The table below gives the Fermi velocity, density, volume per atom and degree of spin polarisation near the Fermi level of 9 crystals of space group P4mm. All values were obtained from PBE calculations carried out in VASP.

\begin{tabular}{lrrrr}
\hline
crystal & mean Fermi velocity (×10⁵ m/s) & density (g/cm³) & volume per atom (Å³) & degree of spin polarisation (\%) \\
\hline
Mn2FeCo & 1.898 & 8.151 & 11.44 & 55.80 \\
AlCoNiPt & 2.250 & 11.178 & 12.62 & 46.06 \\
TiGaCoNi & 2.631 & 7.580 & 12.88 & 14.07 \\
CrFeNi2 & 2.757 & 8.417 & 11.11 & 6.00 \\
CrFe2Ni & 3.163 & 8.164 & 11.31 & 6.01 \\
TiCoRuW & 3.334 & 11.624 & 13.99 & 11.49 \\
MnAlInCu & 4.300 & 7.077 & 15.27 & 5.66 \\
AlCoRuSn & 4.396 & 8.799 & 14.42 & 8.83 \\
Al2CoCu & 4.878 & 5.612 & 13.05 & 1.02 \\
\hline
\end{tabular}

Values of the degree of spin polarisation near the Fermi level range from 1.02 % for Al2CoCu to 55.80 % for Mn2FeCo. Broadly speaking, the degree of spin polarisation near the Fermi level and the Fermi velocity move in opposite directions: where the former is higher, the latter is usually lower.

TiCoRuW and CrFeNi2 depart from this pattern: with 11.49 % against 6.00 %, TiCoRuW has the higher degree of spin polarisation near the Fermi level, yet its Fermi velocity of 3.334 ×10⁵ m/s is higher than the 2.757 ×10⁵ m/s found for CrFeNi2. Averaged over the 6 crystals that contain cobalt, the degree of spin polarisation near the Fermi level is 22.88 %. For the other crystals the mean is 5.89 %. With PBE, calculated volumes are generally a little too large, which makes the densities slightly too low. It should be borne in mind that some of these crystals are purely hypothetical, and calculations of this type do not reveal which of them can be made.